Below are the electron affinity and surface energy relative to the bulk and H2 of 8 films that contain germanium, obtained from PBEsol calculations in VASP.

| crystal | crystal structure | film | electron affinity (eV) | surface energy against bulk and H2 (J/m²) |
|---|---|---|---|---|
| SiGe3(110) | C2/m | 7.6 Å, H-capped | 3.256 | 0.33 |
| Ge3Sn(11-20) | P3m1 | 6.2 Å, H-capped | 3.237 | 0.32 |
| SiGe5(100) | Imm2 | 4.0 Å, H-capped | 3.013 | 0.29 |
| Si3Ge(100) | C2/m | 19.0 Å, H-capped | 3.903 | 0.23 |
| GeSn(11-20) | wurtzite | 4.3 Å, H-capped | 2.958 | 0.39 |
| SiGe(100) | Iba2 | 6.8 Å, H-capped | 3.713 | 0.20 |
| Si2Ge3Sn(010) | Imm2 | 18.2 Å, H-capped | 3.699 | 0.26 |
| Si2Ge(11-20) | P3m1 | 7.8 Å, H-capped | 3.491 | 0.21 |

Ordered by surface energy relative to the bulk and H2, the crystals fall roughly into the reverse order of electron affinity. Compared with SiGe5(100), SiGe3(110) has a higher surface energy relative to the bulk and H2 (0.33 J/m² against 0.29 J/m²) but a larger electron affinity (3.256 eV against 3.013 eV), contrary to the trend. The electron affinity ranges from 2.958 eV for GeSn(11-20) to 3.903 eV for Si3Ge(100).